Crystals of space group P4/mmm, with calculated effective electron mass and mean nearest-neighbour distance

For 8 crystals of space group P4/mmm we calculated the effective electron mass and mean nearest-neighbour distance with PBEsol, using CP2K, and collected the results in the table below.

```
crystal,electron mass (mₑ),mean nearest-neighbour distance (Å)
CsCdBrCl2,0.197,2.8738
SrTi2GeO6,0.559,2.0947
RbHf2AlO6,0.466,2.0240
Cs2SnPbI6,0.112,3.3873
CeSnO4,0.223,2.2877
Ca6SbPCl6,0.422,2.8375
Ba2ZrTiO6,0.557,2.1873
SrTi2PbO6,0.594,2.1248
```

As a rule, the mean nearest-neighbour distance is smaller where the effective electron mass is larger. This is a tendency, not a strict law. SrTi2PbO6 and RbHf2AlO6 go against this tendency. SrTi2PbO6 has the larger effective electron mass of the two (0.594 mₑ against 0.466 mₑ), yet its mean nearest-neighbour distance (2.1248 Å) is larger than that of RbHf2AlO6 (2.0240 Å).